This table gives the density of states near the Fermi level and substitution energy of 12 cadmium-doped crystals as calculated with PBEsol in Quantum ESPRESSO 7.5.

```
crystal   crystal structure                      defect  DOS within 0.4 eV of the Fermi level (states/eV per atom)  substitution energy (eV)
Rh                      fcc  Cd-doped, cell of 27 atoms                                                       1.42                       0.7
Nb3Bi                 Pm-3n  Cd-doped, cell of 32 atoms                                                       0.97                       1.1
Ca3InO                Pm-3m  Cd-doped, cell of 35 atoms                                                       0.46                       1.1
In                      fcc  Cd-doped, cell of 27 atoms                                                       0.45                       0.1
MgPd5P               P4/mmm  Cd-doped, cell of 28 atoms                                                       0.33                       1.0
Al3Cu                 P-3m1  Cd-doped, cell of 36 atoms                                                       0.33                       0.6
Ta2AlC             P6_3/mmc  Cd-doped, cell of 32 atoms                                                       0.33                       1.0
HgPd                 P4/mmm  Cd-doped, cell of 32 atoms                                                       0.30                      -0.4
MgAg3                I4/mmm  Cd-doped, cell of 32 atoms                                                       0.28                       0.5
Al3Cu2Ir               Cmmm  Cd-doped, cell of 24 atoms                                                       0.24                       0.9
TaNbAl6                Cmmm  Cd-doped, cell of 32 atoms                                                       0.21                       1.0
CaNiH3     cubic perovskite  Cd-doped, cell of 35 atoms                                                       0.16                       2.9
```

In the substitution energy column, the top value is found for Cd-doped CaNiH3 and the bottom value for Cd-doped HgPd, 2.9 eV and -0.4 eV respectively. Sorting by substitution energy does not put the density of states near the Fermi level values into any recognisable order. In these calculations the defects carry no charge. The energies assume that atoms are exchanged with the pure elements.